# Calculated maximum gap near the Fermi level and maximum atomic spin moment of point defects in crystals that contain chlorine

The table below summarises the maximum gap near the Fermi level and maximum atomic spin moment of 8 point defects in crystals that contain chlorine. All values were obtained from PBE+D3 calculations performed in SIESTA. Structural relaxation was carried out beforehand at the PBEsol level.

| crystal | crystal structure | defect | max. gap near the Fermi level (eV) | max. spin moment of an atom (μB) |
|---|---|---|---|---|
| Li3Ag3BrCl5 | P3m1 | Ag vacancy (site 2 of 3), cell of 35 atoms | 1.98 | 0.095 |
| Cs5RbCl6 | P-3m1 | H interstitial, cell of 37 atoms | 2.67 | 0.830 |
| Na3Ag2Cl5 | Immm | Ag vacancy, cell of 29 atoms | 2.70 | 0.119 |
| Cs2LiInCl4 | P4mm | S-doped, cell of 32 atoms | 2.78 | 0.774 |
| Na6S2ClO8F | Fm-3m | Cl-on-S antisite, cell of 36 atoms | 3.15 | 0.193 |
| CaH2CClO3 | C2/m | Cl vacancy, cell of 31 atoms | 3.21 | 0.176 |
| BaCl2 | Pnma | Cl vacancy (3-fold site), cell of 23 atoms | 4.53 | 0.179 |
| LiCl | rock salt | S-doped, cell of 54 atoms | 5.59 | 0.695 |

The largest maximum gap near the Fermi level in the table belongs to S-doped LiCl (5.59 eV), and the smallest to the Ag vacancy in Li3Ag3BrCl5 (1.98 eV). Comparison of the maximum atomic spin moment with the maximum gap near the Fermi level reveals no consistent trend across these crystals.